# Point defects in crystals that contain sulfur: gap between filled and empty levels and substitution energy

For 6 point defects in crystals that contain sulfur, the gap between filled and empty levels and substitution energy given here were calculated with PBEsol, using Quantum ESPRESSO 7.5.

| crystal | crystal structure | defect | gap between filled and empty levels (eV) | substitution energy (eV) |
|---|---|---|---|---|
| MoS2 | – | W-doped, sheet, cell of 36 atoms | 1.8 | 0.176 |
| Na6S5O | P3 | Li-doped, cell of 36 atoms | 1.0 | -0.177 |
| In4CdP4S | R3m | Al-doped, cell of 40 atoms | 0.5 | -0.643 |
| MgZnS2 | P-4m2 | Cl-doped, +1.5% biaxial strain in the (001) plane, cell of 32 atoms | 0.0 | 1.351 |
| Zn2Cd4Se5S | P3m1 | Au-doped, cell of 36 atoms | 0.0 | 2.096 |
| BPS4 | I-4 | Hg-doped, cell of 30 atoms | 0.0 | 2.254 |

As a rule, though with some exceptions, the crystals with the larger gaps between filled and empty levels have the lower substitution energies. For W-doped MoS2 (gap between filled and empty levels 1.8 eV, substitution energy 0.176 eV) and Al-doped In4CdP4S (gap between filled and empty levels 0.5 eV, substitution energy -0.643 eV), the tendency fails: the larger gap between filled and empty levels belongs to W-doped MoS2, yet its substitution energy is higher.